## Computed density of states near the Fermi level, defect formation energy, maximum shift of a host atom and outward shift of the neighbours for point defects in crystals that contain carbon

All values of density of states near the Fermi level, defect formation energy, maximum shift of a host atom and outward shift of the neighbours in the table refer to 9 point defects in crystals that contain carbon and were computed with the unnamed code at the PBEsol level.

| crystal | crystal structure | defect | DOS within 0.4 eV of the Fermi level (states/eV per atom) | defect formation energy (eV) | max. shift of a host atom (Å) | mean outward shift of neighbours (Å) |
|---|---|---|---|---|---|---|
| TiTaC | Imma | C vacancy (next to 2 Ta and 4 Ti), cell of 23 atoms | 0.690 | 2.653 | 0.1 | 0.02 |
| V5Ga2C3 | R-3m | V-on-Ga antisite, cell of 40 atoms | 0.575 | 1.284 | 0.0 | 0.00 |
| Ti4Al2WC3 | R3m | Ti vacancy (site 4 of 4), cell of 39 atoms | 0.389 | 5.478 | 0.1 | 0.03 |
| Ta6AlSiC4 | P-6m2 | Ta vacancy (site 2 of 3), cell of 47 atoms | 0.329 | 3.583 | 0.1 | 0.00 |
| Ta3NbC4 | Cmmm | Nb-on-Ta antisite (site 1 of 2), cell of 32 atoms | 0.324 | 0.082 | 0.0 | 0.01 |
| Zr2SiC | Pmc2_1 | C-on-Si antisite, cell of 32 atoms | 0.323 | 0.974 | 0.2 | 0.25 |
| Hf8C3N5 | C2/m | Hf vacancy (site 2 of 4), cell of 31 atoms | 0.278 | 5.366 | 0.1 | 0.11 |
| TiTaCN | R3m | Ta vacancy, cell of 27 atoms | 0.272 | 3.249 | 0.1 | 0.05 |
| Si4GeC3 | P-4m2 | Si-on-Ge antisite, cell of 32 atoms | 0.175 | -0.221 | 0.0 | -0.04 |

Across the table, the maximum shift of a host atom generally follows the outward shift of the neighbours: where the outward shift of the neighbours is larger, the maximum shift of a host atom is usually larger too. Not all pairs follow the trend. For the Nb-on-Ta antisite in Ta3NbC4, the outward shift of the neighbours is larger than for the Ta vacancy in Ta6AlSiC4 (0.01 Å against 0.00 Å), while the maximum shift of a host atom of the Nb-on-Ta antisite in Ta3NbC4 (0.0 Å) is smaller than that of the Ta vacancy in Ta6AlSiC4 (0.1 Å).